### Electron affinity and band gap of films that contain indium

For 6 films that contain indium, we calculated the electron affinity and band gap with BLYP, using VASP. The results are collected in the table below. Prior to these calculations, the structures were relaxed with PBEsol.

```
crystal	crystal structure	film	electron affinity (eV)	band gap (eV)
InCu3O2(0001)	R-3m	6.5 Å	3.531	1.09
GaInTe2(11-20)	R-3m	4.2 Å	4.452	0.49
AlInCdO4(11-20)	R3m	8.3 Å	4.423	1.32
Al2GaIn2P5(11-20)	R3m	8.0 Å	3.782	1.45
InI(001)	Cmcm	14.1 Å	3.257	1.66
In2AsP(11-20)	P3m1	4.2 Å	3.325	1.81
```

Among these crystals, In2AsP(11-20) has the largest band gap, 1.81 eV, and GaInTe2(11-20) the smallest, 0.49 eV. Crystals with a larger electron affinity tend to have a smaller band gap, although the trend is not strict. Compared with InCu3O2(0001), AlInCdO4(11-20) has a larger electron affinity (4.423 eV versus 3.531 eV) but a band gap that is larger (1.32 eV versus 1.09 eV), contrary to the general tendency.